This page gives calculated mean nearest-neighbour distance and formation energy for 12 crystals of space group R32 that contain germanium. The calculations were done in VASP at the PBE level.

| crystal | mean nearest-neighbour distance (Å) | formation energy (eV/atom) |
|---|---|---|
| SrGeO3 | 2.0565 | −1.9609 |
| ZnGeO3 | 1.9511 | −1.4916 |
| Ba3Cu3SiGe2 | 2.7758 | −0.3399 |
| Zn5Ge | 2.6282 | 0.0976 |
| Mg5Ge | 3.0984 | −0.0206 |
| PbGeO3 | 2.0613 | −1.1815 |
| Ba3SiGe2Sn3 | 3.0335 | −0.4500 |
| HgGeO3 | 2.0164 | −0.9080 |
| Ba3Cd3SiGe2 | 2.9964 | −0.4247 |
| MgGeO3 | 1.9530 | −2.0786 |
| BaGeO3 | 2.0976 | −1.7925 |
| GeO2 | 1.7603 | −1.5846 |

In terms of formation energy, MgGeO3 sits at the low end with −2.0786 eV/atom and Zn5Ge at the high end with 0.0976 eV/atom. On the whole, the formation energy and the mean nearest-neighbour distance go up together: a higher formation energy tends to come with a larger mean nearest-neighbour distance. ZnGeO3 and SrGeO3 go the other way. Although the formation energy of ZnGeO3 (−1.4916 eV/atom) is higher than that of SrGeO3 (−1.9609 eV/atom), the mean nearest-neighbour distance of ZnGeO3 (1.9511 Å) is smaller than that of SrGeO3 (2.0565 Å). Averaged over the 7 crystals that contain oxygen, the formation energy is −1.5711 eV/atom. For the rest it is −0.2275 eV/atom.